Computed values: Poisson's ratio, formation energy and Young's modulus of crystals that contain germanium

The table lists 7 crystals that contain germanium with their Poisson's ratio, formation energy and Young's modulus. All values were calculated with LDA in SIESTA.

| crystal | structure | Poisson's ratio | formation energy (eV/atom) | Young's modulus (GPa) |
|---|---|---|---|---|
| Ge2SeS | P4/mmm | 0.20 | -0.333 | 126.80 |
| CoGe2 | fluorite | 0.37 | -0.170 | 115.88 |
| Li2CdGe | Heusler | 0.28 | -0.330 | 73.22 |
| GeSb2O6 | P-31m | 0.31 | -1.432 | 128.76 |
| Mg2SiGeAs4 | I-4 | 0.31 | -0.274 | 69.87 |
| TaNbGe2 | P4/mmm | 0.33 | -0.037 | 172.87 |
| Sr2SiGeO6 | Fm-3m | 0.20 | -2.963 | 365.22 |

The formation energy ranges from -2.963 eV/atom for Sr2SiGeO6 to -0.037 eV/atom for TaNbGe2. Compare the Poisson's ratio with the formation energy. In most cases the crystal whose Poisson's ratio is higher also has the higher formation energy. Compare GeSb2O6 and Li2CdGe. GeSb2O6 has the higher Poisson's ratio, 0.31 against 0.28. But its formation energy, -1.432 eV/atom, is lower than the -0.330 eV/atom of Li2CdGe.